## Calculated maximum atomic spin moment and formation energy for crystals that contain oxygen

Calculated maximum atomic spin moment and formation energy of 16 crystals that contain oxygen (PBE+U, VASP). The mean atomic mass requires no calculation, only the formula.

| crystal | mean atomic mass (u) | max. spin moment of an atom (μB) | formation energy (eV/atom) |
|---|---|---|---|
| Ba3VFeO7 (I4mm) | 52.56 | 4.2 | -2.69 |
| K3MnSn2O7 (C2/c) | 40.13 | 3.8 | -1.87 |
| LiCoPbO4 (Imma) | 48.15 | 0.0 | -1.53 |
| La2TiMnO7 (Cmc2_1) | 44.78 | 3.0 | -3.29 |
| VFeO2F2 (Pmc2_1) | 29.46 | 4.3 | -2.48 |
| Li4Ti3V2O12 (P-3) | 22.15 | 1.0 | -2.90 |
| Zn2CrFeO5 (P6_3/mmc) | 35.40 | 4.3 | -1.86 |
| KCa2V3O10 (P4/mmm) | 27.00 | 0.0 | -2.66 |
| VMn4O8 (C2/m) | 30.67 | 4.6 | -2.08 |
| MgNi3Ir4O12 (Im-3) | 58.06 | 1.8 | -1.19 |
| MnCu2SnO4 (Pmn2_1) | 45.59 | 4.5 | -1.32 |
| Sr2Mn7Hg3O14 (C2/m) | 53.29 | 4.0 | -1.79 |
| Na3Li5MnO6 (Cmc2_1) | 16.97 | 3.0 | -1.86 |
| V4Ni3AgO12 (C2/m) | 33.99 | 1.8 | -1.82 |
| CaCr2SnO6 (C2) | 35.88 | 3.0 | -2.42 |
| V3TlO8 (P2_1/m) | 40.43 | 0.0 | -2.20 |

The maximum atomic spin moment does not follow the formation energy in any clear way here.